# Computed work function, band gap, mean nearest-neighbour distance and surface energy across films with (001) faces that contain oxygen

The table below lists work function, band gap, mean nearest-neighbour distance and surface energy for 8 films with (001) faces that contain oxygen, all calculated at the PBEsol level with VASP.

| crystal | crystal structure | film | work function (eV) | band gap (eV) | mean nearest-neighbour distance (Å) | surface energy (J/m²) |
|---|---|---|---|---|---|---|
| Ba2RuO4(001) | I4/mmm | 6.7 Å | 2.051 | 0.000 | 2.2146 | 0.45 |
| Ca2CuO3(001) | Immm | 12.0 Å | 2.747 | 0.000 | 2.0540 | 0.85 |
| WO2(001) | rutile | 4.0 Å | 3.206 | 0.000 | 1.9474 | 1.99 |
| Mg4Sb2O(001) | I4/mmm | 14.4 Å | 4.281 | 0.000 | 2.4013 | 0.52 |
| IrO2(001) | rutile | 9.5 Å | 5.057 | 0.000 | 1.9274 | 2.74 |
| PtO2(001) | Pnnm | 6.3 Å | 5.660 | 0.000 | 1.9331 | 2.41 |
| TaFeO4(001) | P2_1/c | 10.2 Å | 5.759 | 0.000 | 1.9124 | 1.16 |
| PbO2(001) | rutile | 8.5 Å | 6.518 | 0.000 | 2.1099 | 1.32 |

As a rule, a larger mean nearest-neighbour distance goes along with a lower surface energy in this table. For WO2(001) and TaFeO4(001), things go the other way: WO2(001) leads in mean nearest-neighbour distance with 1.9474 Å against 1.9124 Å, but its surface energy is higher, at 1.99 J/m² compared with 1.16 J/m². The highest surface energy in the table belongs to IrO2(001), at 2.74 J/m², and the lowest to Ba2RuO4(001), at 0.45 J/m².